We calculated the bulk modulus and maximum zone-centre phonon frequency without LO shift of 16 crystals of four elements. The method was PBE, and the program was the unnamed code. Unlike the other columns, the mean atomic mass is not computed. It is fixed by the composition.

| crystal | structure | bulk modulus (GPa) | max. phonon at Γ, no LO shift (cm⁻¹) | mean atomic mass (u) |
|---|---|---|---|---|
| Hg6TeSe4S | P3m1 | 41 | 229 | 139.9 |
| SnPb3Se2S2 | Pmmm | 50 | 188 | 120.3 |
| Cd2Hg2SeS3 | P3m1 | 49 | 270 | 100.1 |
| NiPtSiGe | Pmc2_1 | 155 | 341 | 88.6 |
| BaCaGa4P4 | P-3m1 | 59 | 298 | 58.0 |
| HfTi5W2C8 | C2/m | 275 | 726 | 55.1 |
| AlGaAg2S4 | I-4 | 62 | 410 | 55.1 |
| Zr2NbMoC4 | C2/m | 269 | 662 | 52.4 |
| YScTa2O8 | C2 | 154 | 789 | 52.0 |
| Ca4NbBiS8 | C2/m | 43 | 360 | 51.3 |
| SrAl2GaSi | P-3m1 | 51 | 346 | 47.9 |
| YSc2In2N5 | Immm | 170 | 572 | 47.8 |
| Ca4NbPS8 | C2/m | 54 | 387 | 38.6 |
| Y2ScAlN4 | R-3m | 180 | 627 | 38.2 |
| Ti2ZnGeO6 | R3 | 133 | 647 | 33.0 |
| KScTi2O6 | Fm-3m | 178 | 860 | 27.6 |

In this table, bulk modulus and maximum zone-centre phonon frequency without LO shift mostly rise together. A few crystals may depart from this. The trend does not hold for Y2ScAlN4 and YScTa2O8. Y2ScAlN4 has a higher bulk modulus than YScTa2O8 (180 GPa and 154 GPa). Its maximum zone-centre phonon frequency without LO shift of 627 cm⁻¹ is still lower than the 789 cm⁻¹ of YScTa2O8. The bulk modulus of HfTi5W2C8 is the highest in this set, at 275 GPa. At the other end, Hg6TeSe4S has a bulk modulus of 41 GPa.